The following table holds 10 films that contain silicon. For each of them the band gap, ionisation energy and electron affinity were calculated with PBEsol, and the program used was GPAW 26.7.0. We did not relax the structures with the same method: that step had already been done with LDA.

| crystal | crystal structure | film | band gap (eV) | ionisation energy (eV) | electron affinity (eV) |
|---|---|---|---|---|---|
| SiO2(001) | P4_32_12 | 15.5 Å | 3.9 | 7.90 | 3.985 |
| SiS2(110) | I-42d | 17.1 Å | 2.4 | 6.37 | 3.975 |
| Si2N2O(010) | Cmc2_1 | 8.2 Å | 3.2 | 6.33 | 3.131 |
| Si2GeN4(010) | P2_1/m | 7.4 Å | 1.0 | 5.63 | 4.644 |
| Si15P2N18(0001) | – | 7 Å, P at the surface | 1.3 | 5.62 | 4.297 |
| Si3N4(0001) | – | 7 Å, N at the surface | 1.8 | 5.56 | 3.787 |
| Si15Sb2N18(0001) | – | 7 Å, Sb at the surface | 1.5 | 5.07 | 3.554 |
| Si2GeC(100) | Pmn2_1 | 10.1 Å | 0.3 | 4.85 | 4.564 |
| SiSn(0001) | R-3m | 6.9 Å, H-capped | 0.7 | 4.67 | 3.933 |
| HfSiC2(11-20) | P3m1 | 10.0 Å | 1.3 | 3.80 | 2.454 |

The band gap is largest for SiO2(001), at 3.9 eV, and smallest for Si2GeC(100), at 0.3 eV. In most of the table, the ionisation energy grows with the band gap, so that a larger band gap tends to come with a higher ionisation energy. One exception: Si15Sb2N18(0001) has a larger band gap than Si2GeN4(010) (1.5 eV against 1.0 eV), while its ionisation energy is lower (5.07 eV against 5.63 eV).